**Band gaps of crystals of space group F-43m that contain oxygen**

We calculate the band gaps of 7 crystals of space group F-43m that contain oxygen with BLYP in Quantum ESPRESSO 7.5 and collect the values in the table below. The structures come from a prior relaxation with PBEsol. We obtain the mean atomic mass from the formula, not from the calculations.

```
crystal    mean atomic mass (u)  band gap (eV)
ZnSO4                     26.91          4.495
MgCr4NiO8                 29.93          0.000
MgCo4NiO8                 31.91          0.000
ZnTeO4                    42.83          1.701
ZnWO4                     52.20          5.088
KLaHfSnO6                 57.12          3.043
KLaHfPbO6                 65.97          2.787
```

The band gap and the mean atomic mass show no clear relation in this table. Averaged over the 3 crystals that contain zinc, the band gap is 3.761 eV. The remaining crystals average 1.458 eV. These results say nothing about whether every crystal here can actually be made. Some are known only from calculations.